Calculated Young's modulus, longitudinal speed of sound and Debye temperature for crystals that contain yttrium

For 14 crystals that contain yttrium, the Young's modulus, longitudinal speed of sound and Debye temperature were computed at the SevenNet-0 level in SevenNet 0.13.0 and are listed here.

| crystal | structure | Young's modulus (GPa) | longitudinal speed of sound (km/s) | elastic Debye temperature (K) |
|---|---|---|---|---|
| YPb3 | Cu3Au type | 22 | 2.4 | 95.2 |
| YNbPt2 | Amm2 | 87 | 3.8 | 200.3 |
| YNiSb | half-Heusler | 87 | 4.4 | 259.9 |
| YAs | rock salt | 89 | 4.7 | 286.3 |
| YInCd2O5 | P6_3/mmc | 89 | 5.2 | 312.3 |
| YGaN2 | R-3m | 90 | 5.8 | 328.5 |
| Y3Al3In2N8 | Cm | 107 | 6.0 | 389.4 |
| La2YAlO6 | P2_1 | 124 | 5.6 | 400.7 |
| Y2TaNbO8 | C2 | 154 | 5.8 | 435.1 |
| LaYSi2O7 | C2 | 122 | 6.6 | 454.6 |
| LaY5Al2O12 | Cm | 145 | 6.4 | 461.6 |
| LiYTi2O6 | Pmn2_1 | 149 | 6.9 | 543.5 |
| YScAlInN4 | Cm | 232 | 7.3 | 574.7 |
| YScP2O8 | I-4m2 | 158 | 7.5 | 582.0 |

There was a general trend in the table for the longitudinal speed of sound to be higher when the Debye temperature was higher. La2YAlO6 and YGaN2 went against the tendency. The Debye temperature was higher for La2YAlO6 (400.7 K) than for YGaN2 (328.5 K), while the longitudinal speed of sound of La2YAlO6 (5.6 km/s) was lower than that of YGaN2 (5.8 km/s). Of the crystals in the table, YScP2O8 had the highest longitudinal speed of sound (7.5 km/s) and YPb3 the lowest longitudinal speed of sound (2.4 km/s). Averaged over the 7 crystals that contain oxygen, the longitudinal speed of sound was 6.3 km/s. For the remaining crystals the mean was 4.9 km/s.